Point defects in crystals that contain oxygen: maximum atomic spin moment and gap between filled and empty levels

The table lists maximum atomic spin moment and gap between filled and empty levels for 7 point defects in crystals that contain oxygen. I calculated all values with mBJ in VASP. I relaxed all crystal structures with PBEsol before these calculations.

```
crystal,crystal structure,defect,max. spin moment of an atom (μB),gap between filled and empty levels (eV)
Zr2HfTiO8,P2,4.17% As,0.45,2.119
La2AlFeO6,C2/m,16.7% N,3.10,1.087
ZnO,Imm2,"12.5% N, −4.5% biaxial strain in the (110) plane",0.49,0.683
GeO2,P4_12_12,"Al-doped, cell of 24 atoms",0.26,0.372
K3BiO3,P2_13,"Cd-doped, cell of 28 atoms",0.35,0.000
TiNi2O4,spinel,25% Al,1.71,0.000
TiZnO3,R3c,12.5% Al,0.50,0.000
```

The gap between filled and empty levels does not track the maximum atomic spin moment here, as far as I can see.